# Calculated values: shear modulus, longitudinal speed of sound and formation energy of crystals that contain tantalum

Calculations with PET-OMat-S+D3(BJ) in UPET supplied the shear modulus, longitudinal speed of sound and formation energy of the 11 crystals that contain tantalum shown in the table.

| crystal | structure | shear modulus (GPa) | longitudinal speed of sound (km/s) | formation energy (eV/atom) |
|---|---|---|---|---|
| TaNb2Bi3 | Cm | 40.0 | 3.8 | 0.41 |
| TaNbSb2 | C2 | 65.8 | 4.7 | -0.08 |
| TaNbSb2 | Cc | 65.5 | 4.7 | -0.08 |
| TaNb2Sb3 | Cm | 63.6 | 4.8 | -0.12 |
| TaGaC2 | P6_3mc | 52.2 | 5.2 | 0.32 |
| TaNbSb2 | P1 | 65.3 | 4.7 | -0.08 |
| TaNb2N3 | Cm | 225.4 | 7.8 | -1.24 |
| TaFeSb | half-Heusler | 89.2 | 5.0 | -0.33 |
| TaNbP2 | C2 | 119.3 | 6.4 | -1.04 |
| TaInC2 | P6_3mc | 44.1 | 4.9 | 0.51 |
| TaNbBi2 | C2 | 41.1 | 3.8 | 0.46 |

- The shear modulus and the longitudinal speed of sound tend to rise together in this table.
- TaNbSb2 (C2) has a higher shear modulus than TaGaC2 (65.8 GPa against 52.2 GPa), yet its longitudinal speed of sound is lower, at 4.7 km/s against 5.2 km/s.
- Another counterexample is TaNbSb2 (Cc), whose shear modulus is higher than that of TaInC2 (65.5 GPa against 44.1 GPa), while its longitudinal speed of sound, at 4.7 km/s, is lower than the 4.9 km/s of TaInC2.